This table holds the volume per atom, band gap and density that I calculated for 8 crystals that contain sulfur. The calculations were done with rSCAN in VASP.

<table>
<tr><th>crystal</th><th>structure</th><th>volume per atom (Å³)</th><th>band gap (eV)</th><th>density (g/cm³)</th></tr>
<tr><td>Zn2TeS</td><td>P-4m2</td><td>23.816</td><td>1.4</td><td>5.1</td></tr>
<tr><td>MgS</td><td>P6_3mc</td><td>22.493</td><td>4.1</td><td>2.1</td></tr>
<tr><td>BaCaS2</td><td>R-3m</td><td>27.964</td><td>2.4</td><td>3.6</td></tr>
<tr><td>Hg2SeS</td><td>P-4m2</td><td>27.883</td><td>0.0</td><td>7.6</td></tr>
<tr><td>HgS</td><td>P6_3mc</td><td>26.164</td><td>0.0</td><td>7.4</td></tr>
<tr><td>Cs2Na2TeS</td><td>P4mm</td><td>35.187</td><td>2.6</td><td>3.7</td></tr>
<tr><td>Mg2Zn2SeS3</td><td>Amm2</td><td>21.798</td><td>2.8</td><td>3.4</td></tr>
<tr><td>LaS</td><td>rock salt</td><td>25.393</td><td>0.0</td><td>5.6</td></tr>
</table>

I find the highest density for Hg2SeS (7.6 g/cm³) and the lowest for MgS (2.1 g/cm³). As a rule, the density is lower where the band gap is larger, though not in every case. Cs2Na2TeS and BaCaS2 are an exception. Cs2Na2TeS has the larger band gap (2.6 eV against 2.4 eV). Yet its density is higher, at 3.7 g/cm³ against 3.6 g/cm³.